## Calculated change in volume per atom and substitution energy of point defects in crystals that contain lanthanum

For 9 point defects in crystals that contain lanthanum, the change in volume per atom and substitution energy were calculated with PET-OMat-S using UPET, and the results are given in the table.

| crystal | crystal structure | defect | change in volume (%) | substitution energy (eV) |
|---|---|---|---|---|
| LaZnNi | P-62m | Cu-doped, cell of 27 atoms | 0.6 | 0.3 |
| LaAl2Ge2 | P-3m1 | Ba-doped, cell of 30 atoms | 1.7 | 0.8 |
| Ba2LaCu3O6 | P4/mmm | Sr-doped, cell of 24 atoms | −1.7 | 0.0 |
| Li3LaSeC | P3m1 | As-doped, cell of 24 atoms | 0.1 | 1.7 |
| LaIrSi3 | I4mm | Al-doped, cell of 25 atoms | 0.8 | 0.3 |
| La2O3 | P-3m1 | Y-doped, cell of 30 atoms | −1.4 | 0.0 |
| La2Ti2O7 | Fd-3m | Al-doped, cell of 44 atoms | −0.5 | 2.4 |
| LaBiO3 | R3c | Ge-doped, cell of 30 atoms | 0.0 | 0.9 |
| LaZnHg2 | Heusler | Cd-doped, cell of 32 atoms | 0.6 | −0.3 |

Values of the substitution energy range from −0.3 eV for Cd-doped LaZnHg2 to 2.4 eV for Al-doped La2Ti2O7. When the crystals are compared by change in volume per atom, no consistent pattern in the substitution energy emerges. All defects considered are neutral. Their energies are given for atoms exchanged with the pure elements.